The gap between filled and empty levels and outward shift of the neighbours of 7 point defects in crystals that contain germanium are given below. These values come from calculations with PBE in the unnamed code.

| crystal | crystal structure | defect | gap between filled and empty levels (eV) | mean outward shift of neighbours (Å) |
|---|---|---|---|---|
| Ge2SiN4 | R3m | Ge vacancy (6-fold site), cell of 27 atoms | 0.000 | 0.12 |
| GeSnSb2Te5 | Cm | Sn vacancy, cell of 35 atoms | 0.000 | 0.01 |
| Si5Ge4Sn | Imm2 | Si vacancy (site 4 of 5), cell of 49 atoms | 0.000 | -0.61 |
| SiGe3 | R-3m | Ge-on-Si antisite, +1% biaxial strain in the (0001) plane, cell of 32 atoms | 0.149 | 0.04 |
| TlGeI3 | Cmcm | Ge-on-I antisite (site 2 of 2), cell of 30 atoms | 0.210 | -0.08 |
| Zn2GeSnO6 | R3 | Ge-on-Zn antisite (site 1 of 2), cell of 40 atoms | 0.542 | 0.15 |
| Si3GeO8 | Cmmm | Si-on-Ge antisite, cell of 48 atoms | 3.650 | -0.07 |

Now we compare the outward shift of the neighbours with the gap between filled and empty levels. In this table, no clear relation between them can be seen.